## Band gap on the k-point mesh and maximum atomic spin moment in a set of crystals that contain sodium

Listed below are 17 crystals that contain sodium together with their band gap on the k-point mesh and maximum atomic spin moment, as obtained from calculations with r2SCAN in VASP. All calculations used structures that had previously been relaxed with PBE+U. Zero stands for any gap under 0.1 eV.

```
crystal       structure  gap on the k-point mesh (eV)  max. spin moment of an atom (μB)
KNaMnF4          P4/mmm                           2.2                              4.59
CsNa2Mn2F7       I4/mmm                           3.3                              4.59
Na2CdFeF7          Imma                           2.5                              4.29
KNaMn4O8           Pmmn                           0.4                              3.75
Na2MnNiF7          Imma                           0.5                              3.75
Na2CoF5            C2/c                           1.2                              3.23
Na5CoO4          Pmn2_1                           0.8                              2.91
NaNbCr2O6            R3                           1.8                              2.91
NaCrCu2F7          C2/c                           0.0                              2.89
NaLaCo2F8          I422                           1.6                              2.75
Na3Li3CoO4       P6_3mc                           1.8                              2.51
Na2La2Cr3O10       Immm                           0.0                              2.25
Na5NiF8            C2/m                           0.0                              2.16
Na2Zn4Ni2O7    P4_2/mnm                           0.6                              1.65
CsNa7Ni2O6         C2/m                           1.0                              1.47
CsNa3V2F12        P-4m2                           0.8                              0.96
NaVCdO4            Cmcm                           3.3                              0.00
```

The band gap on the k-point mesh and the maximum atomic spin moment do not appear to be related in any systematic way for these crystals. A comparison of group means shows that the 4 crystals that contain manganese average 4.17 μB in maximum atomic spin moment, and the others 2.31 μB.